What follows is a table of electron affinity and minimum direct gap for 17 films that contain magnesium, computed with LDA in VASP. The structures were not relaxed with the same method. That step had been done with r2SCAN beforehand.

```
crystal            crystal structure    film  electron affinity (eV)  minimum direct gap (eV)
Ba2MgSO6(110)                  Fm-3m  11.0 Å                     4.1                     1.16
MgCdSe2(11-20)                  R-3m   7.9 Å                     4.9                     0.45
MgBe2As2(11-20)                P-3m1  11.3 Å                     4.0                     0.78
MgZn2Te3(100)                   Imm2   4.4 Å                     3.3                     2.46
Mg4Se3S(11-20)                 P-6m2   6.7 Å                     3.6                     2.15
MgV2O6(010)                     C2/m   6.9 Å                     5.3                     2.63
MgCdTe2(11-20)                  P3m1   6.9 Å                     3.8                     2.03
MgZnO2(110)                   P4/mmm  17.0 Å                     3.5                     2.73
MgSb2O6(100)                P4_2/mnm   4.7 Å                     6.6                     1.79
MgGa2SiN4(100)                 I-42m  11.4 Å                     6.0                     0.20
MgZnTe2(11-20)                   R3m   6.6 Å                     3.8                     1.96
BaMgC2O6(11-20)                 R-3m   5.0 Å                     2.9                     3.88
MgHgTe2(11-20)                   R3m   4.6 Å                     3.8                     1.85
MgBi2O6(100)                P4_2/mnm   4.9 Å                     7.3                     0.80
MgSiN2(11-20)                   R-3m   8.5 Å                     2.5                     2.45
MgZn2N2(11-20)                 P-3m1   6.6 Å                     4.0                     0.86
Mg2Zn2SeS3(11-20)               P3m1   9.9 Å                     3.7                     2.30
```

The electron affinity is largest for MgBi2O6(100) (7.3 eV) and smallest for MgSiN2(11-20) (2.5 eV). As a rough guide, the crystals whose electron affinity is larger are mostly the ones whose minimum direct gap is smaller. Compare MgV2O6(010) with MgZnTe2(11-20): the electron affinity is 5.3 eV for MgV2O6(010) and 3.8 eV for MgZnTe2(11-20), so MgV2O6(010) has the larger electron affinity. Even so, its minimum direct gap of 2.63 eV is larger than the 1.96 eV of MgZnTe2(11-20).